The following table presents the defect formation energy, outward shift of the neighbours, maximum shift of a host atom and gap between filled and empty levels of 7 point defects in crystals that contain oxygen, as calculated with PBEsol using the unnamed plane-wave code.

```
crystal  crystal structure                                             defect  defect formation energy (eV)  mean outward shift of neighbours (Å)  max. shift of a host atom (Å)  gap between filled and empty levels (eV)
SiGeO4                  C2          O vacancy (site 3 of 5), cell of 35 atoms                         3.826                                 -0.31                           0.72                                       4.0
GeSn3O8               Cmmm  Ge-on-Sn antisite (site 1 of 2), cell of 48 atoms                         0.397                                 -0.12                           0.12                                       0.7
MgZnO2               P-4m2                Zn-on-Mg antisite, cell of 32 atoms                         2.342                                  0.01                           0.02                                       1.7
TaAlO4                Pbcn                       Ta vacancy, cell of 47 atoms                        18.306                                  0.15                           0.23                                       0.1
CaZnO2                P3m1  Ca-on-Zn antisite (site 2 of 3), cell of 36 atoms                        -3.519                                  0.21                           0.26                                       1.4
Y2Zr2O7              Fd-3m                        Y vacancy, cell of 43 atoms                        14.058                                  0.23                           0.35                                       0.0
V2Mn2O7               C2/m                       Mn vacancy, cell of 32 atoms                         1.587                                  0.36                           0.64                                       0.0
```

Among the crystals in the table, the Mn vacancy in V2Mn2O7 has the largest outward shift of the neighbours, at 0.36 Å, and the O vacancy in SiGeO4 has the smallest outward shift of the neighbours, at -0.31 Å. A larger gap between filled and empty levels is, for the most part, accompanied by a smaller outward shift of the neighbours. One deviation concerns the Zn-on-Mg antisite in MgZnO2 and the Ge-on-Sn antisite in GeSn3O8. The gap between filled and empty levels is larger for the Zn-on-Mg antisite in MgZnO2, at 1.7 eV against 0.7 eV, but the outward shift of the neighbours of the Zn-on-Mg antisite in MgZnO2, 0.01 Å, is larger than that of the Ge-on-Sn antisite in GeSn3O8, -0.12 Å.